## Calculated bulk modulus, elastic constant C44 and density for crystals of two elements

Using MACE-MPA-0 in MACE, we calculated the bulk modulus, elastic constant C44 and density of 16 crystals of two elements, which the table below summarizes.

```
crystal	bulk modulus (GPa)	C44 (GPa)	density (g/cm³)
TlCd3 (R-3m)	27.25	5	8.81
MgIn3 (Cu3Au type)	36.58	10	6.09
Ga2Au (antifluorite)	67.15	19	9.35
YBi (rock salt)	51.66	21	7.73
Ge7Pb (P3m1)	61.07	25	5.83
Cu2Ag3 (P4/nmm)	92.89	50	9.56
Si2Ge (I-4m2)	78.26	57	3.35
Al2Ir (P4/mmm)	162.06	63	8.01
LaN (rock salt)	124.00	69	6.82
CoNi2 (CdI2 type)	209.55	91	8.90
Rh2O3 (R-3c)	215.06	102	7.71
HfS (WC type)	163.70	106	10.19
Ta2N (P-31m)	310.87	106	15.34
Pd4Mo (I4/m)	193.37	113	11.33
AlNi (CsCl type)	170.96	117	5.93
WB2 (P6_3/mmc)	326.90	158	12.21
```

- A higher bulk modulus is, in most cases, accompanied by a higher elastic constant C44.
- Rh2O3 departs from this trend. Its bulk modulus is higher than that of AlNi (215.06 GPa against 170.96 GPa), yet its elastic constant C44 is lower (102 GPa against 117 GPa).
- The bulk modulus is highest for WB2 (326.90 GPa) and lowest for TlCd3 (27.25 GPa).